Formation energy and mean nearest-neighbour distance across crystals that contain hafnium

Quantum ESPRESSO calculations with PBE gave the formation energy and mean nearest-neighbour distance of the 8 crystals that contain hafnium set out in the table. Mean atomic masses are worked out from the formulae alone and are not part of the computed results.

| crystal | structure | mean atomic mass (u) | formation energy (eV/atom) | mean nearest-neighbour distance (Å) |
|---|---|---|---|---|
| ZrHfRe2Si2 | Pm | 116.4 | -0.77 | 2.5889 |
| HfAlNi6 | P4/mmm | 69.7 | -0.47 | 2.5288 |
| Hf4AlN3 | P6_3/mmc | 97.9 | -1.42 | 2.3372 |
| Hf3C2N | Immm | 95.6 | -1.30 | 2.2999 |
| Zr6Hf2C3N5 | C2 | 63.1 | -1.50 | 2.2894 |
| Hf2Ti2CN3 | R3m | 63.3 | -1.53 | 2.1986 |
| Hf2Ag2O5 | P4/mmm | 72.5 | -2.10 | 2.1799 |
| ZrHfSi2O8 | Pm | 37.8 | -2.86 | 1.8728 |

By and large, the mean nearest-neighbour distance rises with the formation energy. Crystals whose formation energy is higher tend to have a mean nearest-neighbour distance that is larger. It does not hold for HfAlNi6 against ZrHfRe2Si2: formation energy -0.47 eV/atom against -0.77 eV/atom, but mean nearest-neighbour distance 2.5288 Å against 2.5889 Å, so the mean nearest-neighbour distance of HfAlNi6 is smaller.